**Change in volume per atom and distance to the site's neighbours for a set of point defects in crystals that contain selenium**

The table below lists 12 point defects in crystals that contain selenium with their change in volume per atom and distance to the site's neighbours, all calculated with LDA in VASP.

| crystal | crystal structure | defect | change in volume (%) | mean distance to neighbours (Å) |
|---|---|---|---|---|
| PbSe | rock salt | 12.5% I | 3.7 | 3.194 |
| Pb4Te2SeS | R3m | Cl-doped, cell of 32 atoms | 0.8 | 3.081 |
| TaTeSe | R3m | 25% Bi | 1.7 | 2.902 |
| Cd8Te5Se3 | Pm | 6.25% In | 1.0 | 2.750 |
| In2Cu2Se3S | C2 | 16.7% Cl | 1.2 | 2.597 |
| Mg3SeS2 | P3m1 | As-doped, cell of 24 atoms | 1.7 | 2.572 |
| Cu4SeO | P-43m | Bi-doped, cell of 24 atoms | −0.5 | 2.522 |
| PdSe2 | Pa-3 | 6.25% As | −0.2 | 2.495 |
| GaCuSe2 | I-42d | Zn-doped, +0.75% biaxial strain in the (001) plane, cell of 32 atoms | 1.4 | 2.430 |
| CuBiSeO | P4/nmm | H-doped, cell of 32 atoms | 0.3 | 2.365 |
| ZnCdSeS | P3m1 | P-doped, cell of 32 atoms | −1.2 | 2.329 |
| MoSeS | P-3m1 | 25% N, −3% biaxial strain in the (0001) plane | −4.1 | 2.025 |

On the whole, the change in volume per atom goes up with the distance to the site's neighbours: where the distance to the site's neighbours is larger, the change in volume per atom is mostly larger too. For Cl-doped Pb4Te2SeS against As-doped Mg3SeS2 it works the other way: the larger distance to the site's neighbours belongs to Cl-doped Pb4Te2SeS (3.081 Å against 2.572 Å), but the change in volume per atom of Cl-doped Pb4Te2SeS is smaller (0.8 % against 1.7 %). Cd8Te5Se3 with 6.25% In is another exception: its distance to the site's neighbours is larger than that of Zn-doped GaCuSe2 (2.750 Å against 2.430 Å), yet its change in volume per atom is smaller (1.0 % against 1.4 %).